Lattice parameter a and extinction coefficient at 589 nm of crystals of space group I-42d

We calculated the lattice parameter a and extinction coefficient at 589 nm of 8 crystals of space group I-42d with HSE06. The calculations used VASP. The table gives the results. The column for mean atomic mass is derived from the formula rather than calculated.

| crystal | a (Å) | mean atomic mass (u) | extinction coefficient at 589 nm |
|---|---|---|---|
| CuBS2 | 5.026 | 34.6 | 0.00 |
| MgPbP2 | 5.952 | 73.4 | 0.55 |
| ScAgS2 | 5.800 | 54.2 | 0.00 |
| Zn2SiO4 | 7.039 | 31.8 | 0.00 |
| GaCuSe2 | 5.650 | 72.8 | 0.16 |
| InAgSe2 | 6.166 | 95.2 | 0.29 |
| ZnSnP2 | 5.666 | 61.5 | 0.13 |
| CuBSe2 | 5.322 | 58.1 | 0.00 |

The mean atomic mass of MgPbP2 (73.4 u) is close to that of GaCuSe2 (72.8 u). The extinction coefficient at 589 nm, however, is 0.55 for MgPbP2 and 0.16 for GaCuSe2. Crystals with a higher mean atomic mass tend to have a higher extinction coefficient at 589 nm. Compare InAgSe2 with MgPbP2. The mean atomic mass of InAgSe2 is higher, at 95.2 u against 73.4 u. But its extinction coefficient at 589 nm is lower, at 0.29 against 0.55.